## Computed volume per atom and density in a set of crystals of space group Pm

Calculations with PET-OMat-S in UPET gave the volume per atom and density of 6 crystals of space group Pm, which are collected in the table. The column for mean atomic mass is obtained from the formula of each crystal and not from the calculations.

```
crystal       volume per atom (Å³)  density (g/cm³)  mean atomic mass (u)
AlGa2BAs4                   20.977              4.7                    60
Ni4Pd3Pt4Si5                14.054             10.9                    92
Si3GeSnPbN8                 12.878              5.5                    42
YGa3N4                      13.306              5.5                    44
HfW2MoN4                    10.647             13.6                    87
Al9In3S14                   20.506              3.2                    40
```

The largest volume per atom in the table is that of AlGa2BAs4, at 20.977 Å³, and the smallest is that of HfW2MoN4, at 10.647 Å³. In general, the volume per atom is smaller where the density is higher.

Against the tendency, Ni4Pd3Pt4Si5 shows a higher density than Si3GeSnPbN8 (10.9 g/cm³ against 5.5 g/cm³) together with a larger volume per atom (14.054 Å³ against 12.878 Å³). Ni4Pd3Pt4Si5 is the denser of the two even though its volume per atom is larger. The reason is that its atoms are heavier on average, 92 u against 42 u for Si3GeSnPbN8. Since density is the mean atomic mass divided by the volume per atom, the heavier atoms outweigh the additional volume. The 3 crystals that contain nitrogen have a mean volume per atom of 12.277 Å³. The others have a mean of 18.512 Å³.